Crystals of three elements: Fermi velocity and density of states near the Fermi level

Using FLEUR MaX-R8.1 with WC, we obtained the Fermi velocity and density of states near the Fermi level of 17 crystals of three elements, listed in the table below. The crystal structures had been relaxed with PBEsol before these calculations. No calculation was needed for the mean atomic mass, which follows from the formula.

| crystal | structure | mean Fermi velocity (×10⁵ m/s) | DOS within 0.2 eV of the Fermi level (states/eV per atom) | mean atomic mass (u) |
|---|---|---|---|---|
| MgScAg2 | Heusler | 5.217 | 0.673 | 71.3 |
| TiTaC | R3m | 3.593 | 0.673 | 80.3 |
| TiInRu2 | P4/mmm | 3.096 | 0.720 | 91.2 |
| NbWMo | P3m1 | 8.081 | 0.482 | 124.2 |
| TiMoN2 | P-6m2 | 2.697 | 0.580 | 43.0 |
| Li2AlAg | F-43m | 9.953 | 0.321 | 37.2 |
| LiAlCu2 | Heusler | 11.007 | 0.275 | 40.3 |
| Ni2AuBi | Heusler | 5.309 | 0.538 | 130.8 |
| AlRhRu | Pmmm | 3.004 | 1.273 | 77.0 |
| ZnNiAu2 | P4/mmm | 5.222 | 0.278 | 129.5 |
| ZrVN2 | R-3m | 4.521 | 0.481 | 42.5 |
| RuSnAs2 | R3m | 4.732 | 0.604 | 92.4 |
| FeCoS2 | R-3m | 1.926 | 0.946 | 44.7 |
| AlFe2Mo | Heusler | 1.861 | 0.923 | 58.7 |
| Tl2CO | P3m1 | 4.686 | 0.211 | 109.2 |
| NiRhRu | I4mm | 3.470 | 1.347 | 87.6 |
| CuAuPd2 | P3m1 | 4.226 | 0.753 | 118.3 |

The Fermi velocity spans from 1.861 ×10⁵ m/s for AlFe2Mo to 11.007 ×10⁵ m/s for LiAlCu2. Crystals with a higher Fermi velocity mostly have a lower density of states near the Fermi level. An exception appears between NbWMo (Fermi velocity 8.081 ×10⁵ m/s, density of states near the Fermi level 0.482 states/eV per atom) and Tl2CO (Fermi velocity 4.686 ×10⁵ m/s, density of states near the Fermi level 0.211 states/eV per atom). The Fermi velocity is higher for NbWMo, but its density of states near the Fermi level is higher. CuAuPd2 and TiMoN2 do not follow the tendency either. CuAuPd2 reaches the higher Fermi velocity of the two (4.226 ×10⁵ m/s against 2.697 ×10⁵ m/s), yet its density of states near the Fermi level (0.753 states/eV per atom) is higher than that of TiMoN2 (0.580 states/eV per atom).